## Longitudinal speed of sound and shear modulus of crystals of space group Pm-3m

Here are the longitudinal speed of sound and shear modulus of 10 crystals of space group Pm-3m, as obtained from MACE-MPA-0 calculations with MACE. The mean atomic mass column needs no calculation, since it is fixed by the formula.

<table>
<tr><th>crystal</th><th>longitudinal speed of sound (km/s)</th><th>shear modulus (GPa)</th><th>mean atomic mass (u)</th></tr>
<tr><td>AlIn3Se4</td><td>3.16</td><td>18.2</td><td>86</td></tr>
<tr><td>Pb4Te3S</td><td>2.92</td><td>19.9</td><td>155</td></tr>
<tr><td>Zn4Se3S</td><td>4.53</td><td>36.3</td><td>66</td></tr>
<tr><td>Ca3AsN</td><td>6.27</td><td>46.3</td><td>42</td></tr>
<tr><td>Yb4SO3</td><td>4.03</td><td>47.0</td><td>97</td></tr>
<tr><td>MnZn3O4</td><td>6.20</td><td>53.0</td><td>39</td></tr>
<tr><td>ZrIn3N4</td><td>5.69</td><td>69.6</td><td>61</td></tr>
<tr><td>HfIn3N4</td><td>5.22</td><td>69.8</td><td>72</td></tr>
<tr><td>TiIn3N4</td><td>6.12</td><td>81.3</td><td>56</td></tr>
<tr><td>Mn3AlC</td><td>7.02</td><td>98.0</td><td>41</td></tr>
</table>

There is a tendency for the mean atomic mass to be lower where the longitudinal speed of sound is higher. Compare Ca3AsN with MnZn3O4: at 6.27 km/s against 6.20 km/s, the longitudinal speed of sound of Ca3AsN is higher, while its mean atomic mass of 42 u is higher than the 39 u of MnZn3O4. Averaged over the 3 entries that contain sulfur, the longitudinal speed of sound is 3.83 km/s. The remaining crystals average 5.67 km/s.